The table below lists effective electron mass and minimum direct gap for 11 single layers. These are calculated values, obtained with PBEsol using GPAW with local orbitals. Before these calculations, the structures had been relaxed with a different method, r2SCAN.

| crystal | electron mass (mₑ) | minimum direct gap (eV) |
|---|---|---|
| BiAs3Te3Se3 | 0.10 | 0.72 |
| BiSb3Te3Se3 | 0.11 | 0.94 |
| Bi2Te3 | 0.11 | 1.16 |
| Bi2Se3 | 0.14 | 1.15 |
| ScGeBiSe4 | 0.23 | 1.18 |
| Bi2S3 | 0.23 | 1.51 |
| ScGeBiS4 | 0.33 | 1.37 |
| InBi2SbTe6 | 0.35 | 0.91 |
| Mg2IBr3 | 0.37 | 3.49 |
| Mg2Br3Cl | 0.52 | 3.53 |
| Sc3BiTe3Se3 | 0.95 | 1.22 |

If you compare effective electron masses and minimum direct gaps, the crystals with the larger effective electron masses mostly also have the larger minimum direct gaps. InBi2SbTe6 goes against this. Its effective electron mass is larger than that of Bi2Te3 (0.35 mₑ against 0.11 mₑ), yet its minimum direct gap is smaller (0.91 eV against 1.16 eV).